For 7 crystals of space group Im-3 that contain antimony, the density and lattice parameter a were calculated with r2SCAN, using VASP. The table collects the results. Mean atomic masses are given by the formula of each crystal and are not results of the calculations.

| crystal | mean atomic mass (u) | density (g/cm³) | a (Å) |
|---|---|---|---|
| RhSb3 | 117.05 | 7.7 | 9.3088 |
| CoSb3 | 106.05 | 7.6 | 9.0510 |
| LaRu4Sb12 | 117.90 | 8.2 | 9.3352 |
| NaFe4Sb12 | 100.44 | 7.3 | 9.1794 |
| NaNi4Sb12 | 101.11 | 7.2 | 9.2393 |
| LaOs4Sb12 | 138.88 | 9.5 | 9.3662 |
| IrSb3 | 139.38 | 9.1 | 9.3273 |

In general, the density is higher where the lattice parameter a is larger, though not in every case. NaNi4Sb12 and CoSb3 go against the tendency. With 9.2393 Å against 9.0510 Å, the lattice parameter a of NaNi4Sb12 is larger, while its density, 7.2 g/cm³, is lower than that of CoSb3, 7.6 g/cm³. In the series CoSb3 9.0510 Å, RhSb3 9.3088 Å, IrSb3 9.3273 Å, only one element changes, moving down its group, and each step raises the lattice parameter a.